Below are calculated values of the maximum atomic spin moment and density of states near the Fermi level for 10 films that contain chromium, obtained with r2SCAN in the unnamed code. Each structure was first relaxed with PBEsol, and these calculations started from the result.

```
crystal          crystal structure                     film  max. spin moment of an atom (μB)  DOS within 0.2 eV of the Fermi level (states/eV per atom)
Ti3CrCN3(010)                   Cm                    4.5 Å                              1.91                                                        0.4
Ti3Cr2N5(100)                 C2/m                   17.0 Å                              2.06                                                        0.3
MnCrAs2(010)                     –  12 Å, Cr at the surface                              2.97                                                        0.6
CrB(001)                      Cmcm                    8.7 Å                              1.92                                                        0.6
TiCr2S4(001)                  C2/m                   15.8 Å                              2.71                                                        0.6
Ti3CrN4(010)                  C2/m                    7.4 Å                              2.13                                                        0.3
Mn2CrFeAs4(010)                  –  12 Å, Fe at the surface                              2.66                                                        0.6
VMn2CrAs4(010)                   –   12 Å, V at the surface                              2.69                                                        0.7
Cr2GaC(10-10)             P6_3/mmc                    4.9 Å                              1.73                                                        0.7
TaCrN2(010)                     Cm                    6.2 Å                              2.09                                                        0.5
```

The maximum atomic spin moment does not follow the density of states near the Fermi level in any evident way here.